**Mean nearest-neighbour distance, energy above the bulk, ionisation energy and electron affinity of sheets that contain selenium**

The table below lists the mean nearest-neighbour distance, energy above the bulk, ionisation energy and electron affinity of 12 sheets that contain selenium, calculated with rVV10 in the unnamed plane-wave code.

```
crystal            form  mean nearest-neighbour distance (Å)  energy above the bulk (J/m²)  ionisation energy (eV)  electron affinity (eV)
Sn3Se3S    single layer                               2.6972                          0.62                     5.1                    4.84
Bi2Se3         2 layers                               2.8226                          0.56                     5.5                    4.60
SnSe           3 layers                               2.7904                          0.53                     4.6                    3.82
SbSe2          4 layers                               2.5759                          0.51                     5.0                    4.33
WSe2           2 layers                               2.5729                          0.47                     5.1                    3.83
WMoSe4         2 layers                               2.5685                          0.47                     5.2                    4.06
MoSe2          2 layers                               2.5683                          0.47                     5.2                    4.14
HfTiSe2S2      3 layers                               2.5246                          0.42                     5.7                    5.63
Sc4Te5Se       2 layers                               2.8241                          0.38                     5.4                    4.97
HfSe2          2 layers                               2.7057                          0.37                     5.7                    5.15
Sc2Ge2Se5      2 layers                               2.7554                          0.35                     6.0                    5.06
MgPSe3         3 layers                               2.3450                          0.34                     6.1                    4.16
```

A higher ionisation energy mostly goes together with a lower energy above the bulk in this table. A counterexample is given by Bi2Se3 and WSe2. Although Bi2Se3 has the higher ionisation energy (5.5 eV against 5.1 eV), a higher energy above the bulk is obtained for it (0.56 J/m² against 0.47 J/m²). The same is seen when Sn3Se3S is compared with SnSe. Although the ionisation energy of Sn3Se3S is higher (5.1 eV vs. 4.6 eV), the energy above the bulk of Sn3Se3S is higher, at 0.62 J/m² compared with 0.53 J/m² for SnSe. In terms of energy above the bulk, Sn3Se3S comes out on top with 0.62 J/m², and MgPSe3 at the bottom with 0.34 J/m².